# Crystals that contain calcium: densities of states near the Fermi level

Using VASP with TPSS, we calculated the densities of states near the Fermi level for 9 crystals that contain calcium. The table shows what came out. The geometries were not relaxed in this step, but earlier with PBE. The mean atomic mass in the table is not a result of the calculations. It follows directly from the formula.

```
crystal            structure  mean atomic mass (u)  DOS within 0.2 eV of the Fermi level (states/eV per atom)
SrCaFe2O6             P4/mmm                  33.5                                                      0.216
CaOsS3                I4/mcm                  65.3                                                      0.446
CaZrSi2Sn2              Imm2                  70.8                                                      0.527
CaZrSi2Pb2              Imm2                 100.3                                                      0.584
CaSiGe                   R3m                  46.9                                                      0.194
CaOsS3      cubic perovskite                  65.3                                                      0.789
Ba2CaOsO6              Fm-3m                  60.1                                                      0.460
CaSn                    Cmcm                  79.4                                                      0.491
CaAl2GeC                P3m1                  35.7                                                      0.200
```

The density of states near the Fermi level spans from 0.194 states/eV per atom for CaSiGe to 0.789 states/eV per atom for CaOsS3 (cubic perovskite). On the whole, the density of states near the Fermi level goes up with the mean atomic mass: where the mean atomic mass is higher, the density of states near the Fermi level tends to be higher too. Not every pair fits. CaSn has a mean atomic mass of 79.4 u and CaOsS3 (cubic perovskite) one of 65.3 u, so the mean atomic mass of CaSn is higher, but the density of states near the Fermi level of CaSn is lower: 0.491 states/eV per atom, compared with 0.789 states/eV per atom for CaOsS3 (cubic perovskite). Taking only the 3 crystals that contain osmium, we get a mean density of states near the Fermi level of 0.565 states/eV per atom. The other crystals give 0.369 states/eV per atom.